With MACE-MPA-0 in MACE 0.3.16, the longitudinal speed of sound and elastic constant C11 were calculated for 11 crystals that contain tin. The results are listed in the table. The column of mean atomic mass comes from the formula, not from the calculations.

| crystal | structure | mean atomic mass (u) | longitudinal speed of sound (km/s) | C11 (GPa) |
|---|---|---|---|---|
| PdSnSe | P2_13 | 101.37 | 3.67 | 105.7 |
| In2Ni2SnSb | P-4m2 | 97.92 | 3.76 | 108.7 |
| SiSn | zinc blende | 73.40 | 4.84 | 96.0 |
| Li2Ga2CdSn | R3m | 64.07 | 3.44 | 59.8 |
| Si2GeSn | P-4m2 | 61.88 | 5.13 | 112.8 |
| CsKSnCl6 | F-43m | 55.94 | 2.19 | 12.8 |
| Cu2ZnSnS4 | I-42m | 54.93 | 4.74 | 85.8 |
| NaTiSnBiO6 | R3 | 49.45 | 5.72 | 232.9 |
| Ge3Sn3N8 | R-3m | 49.01 | 6.78 | 320.7 |
| Sr3Nb2SnO9 | P4/mmm | 47.42 | 6.54 | 288.7 |
| MnSnO3 | R3c | 44.33 | 6.61 | 283.9 |

In most cases, a higher longitudinal speed of sound goes with a higher elastic constant C11. Exceptions may occur. One exception is SiSn compared with In2Ni2SnSb: SiSn has the higher longitudinal speed of sound of the two (4.84 km/s against 3.76 km/s), yet its elastic constant C11 is lower (96.0 GPa against 108.7 GPa). The same kind of deviation is also seen when Cu2ZnSnS4 is compared with PdSnSe. A higher longitudinal speed of sound is computed for Cu2ZnSnS4 (4.74 km/s against 3.67 km/s). Even so, a lower elastic constant C11 is computed for Cu2ZnSnS4 (85.8 GPa) than for PdSnSe (105.7 GPa).

Calculations of this kind do not show whether all of these crystals can be made. Some of them exist only on paper.